Crystals that contain arsenic: density of states near the Fermi level and formation energy

This table gives 15 crystals that contain arsenic with their density of states near the Fermi level and formation energy, calculated in GPAW with PBE. The mean atomic mass column comes from the formula, not from the calculations.

```
crystal	structure	DOS within 0.2 eV of the Fermi level (states/eV per atom)	formation energy (eV/atom)	mean atomic mass (u)
MgReAs2	R3m	1.0	0.33	90.1
Cu4As2S	P4/mmm	0.5	0.22	62.3
B2AsN	R3m	0.0	0.17	27.6
In2BAs3	P3m1	0.1	0.15	77.5
AlSb3As4	Pmm2	0.2	-0.01	86.5
AlPbAsSe	P4/mmm	0.2	-0.17	97.0
HfTa3As2C2	P3m1	0.8	-0.32	111.9
TaMoAs3	C2/m	0.4	-0.33	100.3
MgCuAs	P4/nmm	0.1	-0.36	54.3
VAs	Pnma	0.6	-0.50	62.9
BaFe2AsP	I4mm	0.6	-0.67	71.0
BiAsO4	P-4m2	0.5	-0.68	58.0
TiAs	rock salt	0.8	-0.83	61.4
TaNb3As2P2	Cm	0.2	-0.84	83.9
Sr2AgAuAs2	P-6m2	0.0	-0.86	105.0
```

In this set, density of states near the Fermi level does not follow formation energy in any clear way. Similar formation energy, different density of states near the Fermi level: TiAs at -0.83 eV/atom and 0.8 states/eV per atom, TaNb3As2P2 at -0.84 eV/atom and 0.2 states/eV per atom. Formation energy is highest for MgReAs2 (0.33 eV/atom) and lowest for Sr2AgAuAs2 (-0.86 eV/atom).